# Results for crystals of space group Cc that contain sulfur: band gaps

Calculations with HSE06, carried out in VASP 6.6.1, gave the band gaps of 13 crystals of space group Cc that contain sulfur shown in the table. These calculations were performed on structures previously relaxed with PBEsol. Unlike the other columns, the mean atomic mass was derived from the chemical formula rather than from the calculations.

```
crystal     band gap (eV)  mean atomic mass (u)
Al2S3                4.00                    30
Li2GeS3              3.66                    30
Cd4SiS6              2.69                    61
In2S3                2.66                    65
AlAgSeS              2.64                    61
Cd4SnS6              2.24                    69
Zn4Te3S              1.87                    85
Ag2GeS3              1.41                    64
BiSbS3               1.03                    85
InCuSeS              1.03                    72
Au2GeS3              0.85                    94
ZrSnTe2S2            0.00                    88
ZrSnTeSeS2           0.00                    80
```

Grouping the crystals showed that the 3 that contain tellurium had an average band gap of 0.62 eV, while the remaining ones had an average of 2.22 eV. Crystals with a higher mean atomic mass generally had a smaller band gap, although the trend was not strict. An exception was Zn4Te3S, whose mean atomic mass of 85 u exceeded the 72 u of InCuSeS, while its band gap of 1.87 eV was larger than the 1.03 eV of InCuSeS.